The following table holds calculated band gap, electron affinity and ionisation energy for 13 films with (001) faces. Quantum ESPRESSO was used with PBEsol for all of them. Structure relaxation was done separately, with PBE.

```
crystal         crystal structure                    film  band gap (eV)  electron affinity (eV)  ionisation energy (eV)
KF(001)                 rock salt                  10.8 Å          5.268                    0.76                     6.0
MgHf2O5(001)                 Cmcm                  15.7 Å          3.591                    1.88                     5.5
Sr2ZrHfO6(001)             P2_1/c                   8.8 Å          3.546                    2.26                     5.8
HfGeO4(001)                I4_1/a                  10.6 Å          3.539                    4.03                     7.6
ZrHfO4(001)                P2_1/c                  10.8 Å          3.528                    3.03                     6.6
ScAlO3(001)                  Pnma                   9.9 Å          3.524                    2.87                     6.4
HfSiO4(001)                P2_1/c                  10.0 Å          3.327                    2.56                     5.9
ZrO2(001)                I4_1/amd                  10.8 Å          3.107                    2.88                     6.0
ScTaO4(001)                  P2/c                   7.7 Å          2.989                    3.53                     6.5
Ti2Ge3O10(001)                  –  7 Å, Ti at the surface          1.546                    3.93                     5.5
Hg2As3I(001)                 C2/c                   4.2 Å          1.236                    3.89                     5.1
Ge(001)                   diamond        14.4 Å, H-capped          0.470                    4.11                     4.6
GeO2(001)                       –  7 Å, Ge at the surface          0.454                    6.65                     7.1
```

The electron affinity ranges from 0.76 eV for KF(001) to 6.65 eV for GeO2(001). As a rule, a larger electron affinity goes with a smaller band gap in this table. Compare HfGeO4(001) with ZrO2(001). HfGeO4(001) has an electron affinity of 4.03 eV, ZrO2(001) one of 2.88 eV. Still, HfGeO4(001) has a larger band gap, with 3.539 eV against 3.107 eV. HfGeO4(001) (4.03 eV) and Ge(001) (4.11 eV) are close in electron affinity. In band gap they are far apart, at 3.539 eV and 0.470 eV. The mean electron affinity is 4.68 eV for the 4 crystals that contain germanium. It is 2.63 eV for the others.